This table holds 12 point defects in crystals that contain platinum. Each row gives the substitution energy and maximum atomic spin moment, calculated with PBEsol in VASP 6.6.1.

| crystal | crystal structure | defect | substitution energy (eV) | max. spin moment of an atom (μB) |
|---|---|---|---|---|
| FeCoPt2 | P4/mmm | Ga-doped, cell of 32 atoms | −0.8 | 2.968 |
| MnPt3 | Cu3Au type | Al-doped, cell of 32 atoms | −1.5 | 3.670 |
| FeNi6Pt | Fm-3m | Cu-doped, cell of 32 atoms | 0.0 | 2.958 |
| NiPt | P4/mmm | Pd-doped, cell of 32 atoms | 0.2 | 0.688 |
| CoPtO2 | R-3m | Fe-doped, cell of 28 atoms | 0.0 | 0.753 |
| Fe3NiPdPt | Amm2 | Ru-doped, cell of 36 atoms | 0.7 | 2.871 |
| Cu3Pt | Cu3Au type | Mn-doped, cell of 32 atoms | −0.2 | 3.630 |
| GdYPt2Bi2 | R3m | Lu-doped, cell of 24 atoms | 0.2 | 6.815 |
| FeCo3Ni3Pt | P-4m2 | Cu-doped, cell of 32 atoms | 0.1 | 2.671 |
| PtIrMo6 | Pm-3 | Fe-doped, cell of 32 atoms | 0.5 | 2.188 |
| MnNi9Pt2 | Cmmm | Ag-doped, cell of 24 atoms | 1.0 | 3.203 |
| MnPt | P4/mmm | Co-doped, cell of 32 atoms | 0.8 | 3.462 |

Al-doped MnPt3 shows the lowest substitution energy, −1.5 eV. Ag-doped MnNi9Pt2 shows the highest, 1.0 eV. The substitution energy neither rises nor falls in any clear way with the maximum atomic spin moment here. A similar maximum atomic spin moment does not mean a similar substitution energy. Al-doped MnPt3 has 3.670 μB and Mn-doped Cu3Pt has 3.630 μB, but the substitution energy is −1.5 eV for Al-doped MnPt3 and −0.2 eV for Mn-doped Cu3Pt.

All defects here are neutral, and we take their energies for atoms exchanged with the pure elements.